## Results for crystals of two elements: effective electron mass, effective hole mass and density

For 8 crystals of two elements I computed the effective electron mass, effective hole mass and density with MS2 in GPAW 26.7.0. The table gives the results. I list the mean atomic mass for reference. It comes from the formula, not from the calculations.

```
crystal,structure,electron mass (mₑ),hole mass (mₑ),density (g/cm³),mean atomic mass (u)
SnC,zinc blende,0.1,0.165,6.8,65
SnC,P6_3mc,0.1,0.206,6.8,65
TlBr,CsCl type,0.2,0.354,7.6,142
BSb,zinc blende,0.3,0.221,6.2,66
NaBr,rock salt,0.3,1.076,3.3,51
GeC,P6_3mc,0.4,0.385,5.9,42
NaCl,rock salt,0.4,1.346,2.2,29
SiC,P6_3mc,0.5,0.615,3.2,20
```

At the top of the range in density is TlBr with 7.6 g/cm³, at the bottom NaCl with 2.2 g/cm³. The mean atomic mass and the density tend to go together: a higher mean atomic mass mostly comes with a higher density.

One exception is BSb: its mean atomic mass is higher than that of SnC (zinc blende) (66 u against 65 u), yet its density is lower (6.2 g/cm³ against 6.8 g/cm³). BSb is less dense than SnC (zinc blende) even though its atoms are heavier. The reason is that they take up more room, with a volume per atom of 17.773 Å³ against 15.963 Å³. Replacing one element by the next in its group, as in SiC 3.2 g/cm³, GeC 5.9 g/cm³, SnC (P6_3mc) 6.8 g/cm³, raises the density at each step.